## Maximum atomic spin moment and gap between filled and empty levels in a set of point defects in crystals that contain fluorine

What follows is a table of 6 point defects in crystals that contain fluorine with their maximum atomic spin moment and gap between filled and empty levels. None of the values is measured. All were calculated at the LDA level using GPAW. The geometry of each crystal comes from an earlier relaxation with PBEsol.

```
crystal  crystal structure                                                                defect  max. spin moment of an atom (μB)  gap between filled and empty levels (eV)
InF3                  R-3c  Mg-doped, −1.5% biaxial strain in the (0001) plane, cell of 32 atoms                              0.11                                     0.000
CaHF          half-Heusler                                             Y-doped, cell of 24 atoms                              0.22                                     0.000
MgF2              P4_2/mnm     Se-doped, −1% biaxial strain in the (001) plane, cell of 24 atoms                              0.36                                     0.210
LiF                 I4/mmm                      6.25% O, −1.6% biaxial strain in the (001) plane                              0.48                                     0.167
NaF              rock salt                                      H interstitial, cell of 33 atoms                              0.23                                     1.753
KLuF4                 R-3m                                    K-on-Lu antisite, cell of 24 atoms                              0.22                                     0.000
```

On the whole, crystals with a larger gap between filled and empty levels also have a larger maximum atomic spin moment, though the pattern is not without exceptions. The tendency does not always hold. For the H interstitial in NaF the gap between filled and empty levels is 1.753 eV, for LiF with 6.25% O it is 0.167 eV. The maximum atomic spin moment of the H interstitial in NaF is 0.23 μB, which is smaller than the 0.48 μB of LiF with 6.25% O.